The elastic constant C12, density of states near the Fermi level and Young's modulus of crystals of space group P3m1 that contain carbon from calculations

For 11 crystals of space group P3m1 that contain carbon, we compute the elastic constant C12, density of states near the Fermi level and Young's modulus with PBEsol, using the unnamed plane-wave code, and collect the results in the table below.

```
crystal   C12 (GPa)  DOS within 0.2 eV of the Fermi level (states/eV per atom)  Young's modulus (GPa)
TaV2CN2       205.6                                                       0.51                    535
HfTa2CN2      178.5                                                       0.36                    441
Zr2NbCN2      143.4                                                       0.31                    436
ZrNb2CN2      167.9                                                       0.41                    429
TaMoCS        151.4                                                       0.43                    418
WMoGeC        173.6                                                       0.37                    407
Ta3MoC2       163.4                                                       0.30                    374
TaNb2WC2      155.3                                                       0.35                    343
V3Al2WC2       77.9                                                       0.54                    337
ZrMo2CN2      195.8                                                       0.49                    307
AlWCN         161.9                                                       0.24                    185
```

V3Al2WC2 has the highest density of states near the Fermi level in the table (0.54 states/eV per atom), and AlWCN has the lowest density of states near the Fermi level (0.24 states/eV per atom). In this table, the elastic constant C12 and the density of states near the Fermi level show no clear relation.